**Calculated formation energy, mean nearest-neighbour distance and density of crystals that contain lead**

We calculated the formation energy, mean nearest-neighbour distance and density of 9 crystals that contain lead with MACE-MPA-0 in MACE 0.3.16. The results are collected in the table. Mean atomic masses are obtained from the chemical formula, not from the calculations.

```
crystal             formation energy (eV/atom)  mean nearest-neighbour distance (Å)  density (g/cm³)  mean atomic mass (u)
Hg3PbTe4 (Pm-3m)                        −0.117                                 3.15              8.7                164.92
Cd3PbS4 (Pm-3m)                         −0.476                                 2.82              6.3                 84.08
Cd3PbS4 (R3m)                           −0.559                                 2.60              4.9                 84.08
SnPb2S4 (Ama2)                          −0.450                                 2.56              5.7                 94.48
TiPbS3 (P4mm)                           −0.879                                 2.42              4.7                 70.25
CaZrTiPbO6 (F-43m)                      −2.856                                 2.16              6.0                 48.24
ZnPbO2 (P3_121)                         −1.258                                 2.09              7.7                 76.14
TiPb2C3 (P3m1)                           1.123                                 2.06              8.6                 83.05
Sc2TiPbO6 (Pmn2_1)                      −2.956                                 2.05              5.9                 44.10
```

Of the crystals listed, Hg3PbTe4 has the largest mean nearest-neighbour distance (3.15 Å) and Sc2TiPbO6 the smallest (2.05 Å). In general, the mean atomic mass is higher where the mean nearest-neighbour distance is larger. TiPbS3 does not follow this tendency: its mean nearest-neighbour distance is larger than that of TiPb2C3 (2.42 Å compared with 2.06 Å), yet its mean atomic mass is lower (70.25 u compared with 83.05 u).